The table below gives the calculated Debye temperature and band gap of 14 crystals that contain lithium, obtained with PBEsol in the unnamed plane-wave code.

| crystal | structure | elastic Debye temperature (K) | band gap (eV) |
|---|---|---|---|
| KLiTa2O6 | Fm-3m | 602.4 | 2.23 |
| Li3Co4Ni2Ge3 | Imm2 | 537.6 | 0.00 |
| LiAlO2 | R-3m | 923.1 | 6.37 |
| NaLi2Lu3Rh3Sb3 | Imm2 | 301.4 | 0.51 |
| LiAgCl2 | Pmmn | 221.2 | 2.04 |
| LiGa3As2Se2 | P-4m2 | 271.9 | 0.71 |
| Li2YSbTe4 | P2/m | 214.4 | 0.83 |
| Li5MoAs2N | P4/mmm | 502.5 | 0.00 |
| LiCoIrSi | R-3m | 504.8 | 0.00 |
| LiAl3 | Cu3Au type | 570.3 | 0.00 |
| Li3VS4 | P-43m | 219.4 | 1.90 |
| LiAlSi | P4/nmm | 431.9 | 0.00 |
| Na2LiSc3N3Cl3 | Cm | 485.5 | 3.42 |
| LiCoIrSi | F-43m | 494.4 | 0.00 |

The Debye temperature ranges from 214.4 K for Li2YSbTe4 to 923.1 K for LiAlO2. We see no obvious link between Debye temperature and band gap in this set. For Na2LiSc3N3Cl3 and LiCoIrSi (F-43m) the Debye temperature is almost equal (485.5 K, 494.4 K), whereas the band gap is 3.42 eV for one and 0.00 eV for the other. The mean Debye temperature is 641.8 K for the 3 crystals that contain aluminium and 396.0 K for the others.